Calculated mean nearest-neighbour distance and formation energy for crystals of space group Cm

Calculations with PBE in the unnamed code give the mean nearest-neighbour distance and formation energy of the 10 crystals of space group Cm shown in the table.

\begin{tabular}{lrr}
\hline
crystal & mean nearest-neighbour distance (Å) & formation energy (eV/atom) \\
\hline
Ga6SbAs3PN & 2.3256 & -0.188 \\
GaIn2As3 & 2.5688 & -0.251 \\
SrTa2NbC6 & 1.7350 & 0.105 \\
Ge2SnTe2S & 2.7197 & -0.188 \\
TiNbSiGe & 2.5840 & -0.412 \\
Ti2NbAl8 & 2.7327 & -0.352 \\
Al2InSb3 & 2.7169 & -0.143 \\
GaB5Sb3As3 & 2.1793 & 0.278 \\
AlIn3P2N2 & 2.1748 & -0.054 \\
Ga4As2PN & 2.2082 & -0.237 \\
\hline
\end{tabular}

The mean nearest-neighbour distance is largest for Ti2NbAl8 and smallest for SrTa2NbC6, at 2.7327 Å and 1.7350 Å respectively. The formation energy and the mean nearest-neighbour distance tend to run in opposite directions: where the formation energy is higher, the mean nearest-neighbour distance is usually smaller. Compare Al2InSb3 and Ga4As2PN: the formation energy is -0.143 eV/atom for Al2InSb3 and -0.237 eV/atom for Ga4As2PN, so Al2InSb3 has the higher formation energy. Its mean nearest-neighbour distance, however, is larger: 2.7169 Å against 2.2082 Å.